# Data on densities of states near the Fermi level for crystals that contain hafnium

The table lists the densities of states near the Fermi level of 12 crystals that contain hafnium, calculated with rev-vdW-DF2 in CP2K. Prior relaxation of the structures used r2SCAN. The mean atomic mass requires no calculation, as the formula determines it.

```
crystal    structure  DOS within 0.2 eV of the Fermi level (states/eV per atom)  mean atomic mass (u)
Hf2SiC          Imm2                                                      0.729                  99.3
Hf3Si2        P4/mbm                                                      0.664                 118.3
HfWMoN3         Imm2                                                      0.539                  83.4
Hf3C2           R-3m                                                      0.491                 111.9
ZrHfW2Mo2       Imm2                                                      0.489                 138.2
Hf5N4           R-3m                                                      0.472                 105.4
HfTiSiC          R3m                                                      0.415                  66.6
Hf2TiCN2        P3m1                                                      0.300                  74.1
HfPdTe2S2       P2/m                                                      0.296                 100.7
HfTaNbC3        Imm2                                                      0.296                  81.4
Hf3N2           R-3m                                                      0.269                 112.7
HfSi            Pnma                                                      0.214                 103.3
```

With 0.729 states/eV per atom, Hf2SiC shows the highest density of states near the Fermi level. HfSi shows the lowest, with 0.214 states/eV per atom. Across these crystals, the mean atomic mass does not follow the density of states near the Fermi level in any evident way.